# Comparison of volume per atom and band gap across crystals that contain oxygen

Calculations with optB88-vdW in SIESTA 5.4.2 were carried out for 9 crystals that contain oxygen, and the resulting volume per atom and band gap are tabulated below. The mean atomic mass is included for reference. It is fixed by the formula and does not come from the calculations.

<table>
<tr><th>crystal</th><th>structure</th><th>volume per atom (Å³)</th><th>mean atomic mass (u)</th><th>band gap (eV)</th></tr>
<tr><td>SiO2</td><td>P6_222</td><td>14.01</td><td>20.03</td><td>5.7</td></tr>
<tr><td>LiAlO2</td><td>R3m</td><td>9.16</td><td>16.48</td><td>5.4</td></tr>
<tr><td>CaHfTa2O8</td><td>P2</td><td>12.53</td><td>59.04</td><td>4.0</td></tr>
<tr><td>Sr2ZrHfO6</td><td>C2/m</td><td>14.01</td><td>54.09</td><td>3.7</td></tr>
<tr><td>Sr2HfSnO6</td><td>C2/m</td><td>13.87</td><td>56.84</td><td>3.6</td></tr>
<tr><td>ZrHf2SnO8</td><td>Cm</td><td>14.41</td><td>57.91</td><td>3.3</td></tr>
<tr><td>BaTi2PbO6</td><td>R3m</td><td>12.94</td><td>53.63</td><td>2.4</td></tr>
<tr><td>PbTiO3</td><td>cubic perovskite</td><td>12.43</td><td>60.61</td><td>1.7</td></tr>
<tr><td>TaNbO5</td><td>Pm</td><td>14.05</td><td>50.55</td><td>1.5</td></tr>
</table>

If the crystals are sorted by band gap, the values of volume per atom show no recognisable trend. Of the crystals listed, ZrHf2SnO8 has the largest volume per atom (14.41 Å³), while LiAlO2 has the smallest volume per atom (9.16 Å³).